**Point defects in crystals that contain scandium, calculated density of states near the Fermi level and defect formation energy**

SIESTA calculations with PBEsol gave the density of states near the Fermi level and defect formation energy of the 11 point defects in crystals that contain scandium tabulated below.

\begin{tabular}{lrrrr}
\hline
crystal & crystal structure & defect & DOS within 0.4 eV of the Fermi level (states/eV per atom) & defect formation energy (eV) \\
\hline
ScTiH4 & R-3m & Ti vacancy, cell of 23 atoms & 0.26 & 3.23 \\
ScNbSi4 & I4/mmm & C interstitial, cell of 25 atoms & 0.46 & 1.11 \\
Sc2BC2 & I4/mmm & N interstitial, −0.75\% biaxial strain in the (001) plane, cell of 26 atoms & 0.26 & 0.12 \\
LuScFe4O8 & C2/m & Lu interstitial, cell of 29 atoms & 0.41 & -3.06 \\
ScTaH2 & Pmmm & C interstitial, cell of 33 atoms & 0.34 & 0.12 \\
ScZrCu2 & P4/mmm & Zr vacancy, cell of 31 atoms & 0.96 & 2.35 \\
ScN & rock salt & C interstitial, cell of 33 atoms & 0.13 & 5.51 \\
ScSn3 & P6\_3/mmc & C interstitial, cell of 25 atoms & 0.54 & 1.85 \\
LaScSb & I4/mmm & Sc-on-La antisite, cell of 30 atoms & 1.35 & 0.71 \\
ScRu & R-3m & Ru-on-Sc antisite, +2\% biaxial strain in the (111) plane, cell of 32 atoms & 0.82 & 2.56 \\
YSc & WC type & Sc vacancy, −2.4\% biaxial strain in the (0001) plane, cell of 35 atoms & 1.68 & 1.91 \\
\hline
\end{tabular}

The highest defect formation energy belongs to the C interstitial in ScN (5.51 eV), the lowest defect formation energy to the Lu interstitial in LuScFe4O8 (-3.06 eV). Across these crystals, density of states near the Fermi level and defect formation energy vary without a clear connection.

The energies given are for neutral defects, taking the pure elements as the source and sink of exchanged atoms.